# Single layers: minimum direct gap and energy above the bulk

This table gives calculated values of the minimum direct gap and energy above the bulk for 7 single layers, obtained with PBE+D3(BJ) in Quantum ESPRESSO.

```
crystal,minimum direct gap (eV),energy above the bulk (J/m²)
Bi3SbTe3S3,1.0,0.4
GeSnSe2S2,0.4,0.4
GaTlS2,1.1,0.4
In6Te3Se2S,1.1,0.3
GaBiCS,1.7,0.3
In4Se3S,1.8,0.3
H6CNF,5.2,0.3
```

Sorted by minimum direct gap, the crystals fall roughly into the reverse order by energy above the bulk. A larger minimum direct gap usually comes with a lower energy above the bulk. Of the crystals listed, H6CNF has the largest minimum direct gap, 5.2 eV, and GeSnSe2S2 has the smallest, 0.4 eV.